The table below lists the Young's modulus and Poisson's ratio of 11 crystals that contain platinum. All values were calculated with PET-OMat-S in UPET.

| crystal | structure | Young's modulus (GPa) | Poisson's ratio |
|---|---|---|---|
| Mn2Ni5Pt | P4/mmm | 232.27 | 0.2682 |
| Fe3Co3Ni5Pt | Pm | 230.79 | 0.2810 |
| CoCu2Pt | P4mm | 194.14 | 0.3106 |
| PtIrSi2 | Pmc2_1 | 221.20 | 0.3120 |
| Pd3PtSi3Ge | Cc | 148.13 | 0.3281 |
| Ni4PdPt2 | R3m | 207.27 | 0.3307 |
| TiAlPt2 | P4/mmm | 166.49 | 0.3438 |
| Fe9CoPdPt | Pm | 152.73 | 0.3442 |
| Ta2PtW | P4/mmm | 210.59 | 0.3511 |
| PdPtSi | P-43m | 87.25 | 0.4153 |
| GdMgHgPt | F-43m | 12.83 | 0.4718 |

As a rule, crystals with a higher Poisson's ratio are seen to have a lower Young's modulus, although there are exceptions. An exception to this tendency is formed by Ta2PtW and Pd3PtSi3Ge. The Poisson's ratio of Ta2PtW is higher (0.3511 against 0.3281), yet its Young's modulus (210.59 GPa) is higher than that of Pd3PtSi3Ge (148.13 GPa). The table can be split into the 3 crystals that contain nickel and the rest. The mean Poisson's ratio is 0.2933 for the first group and 0.3596 for the second.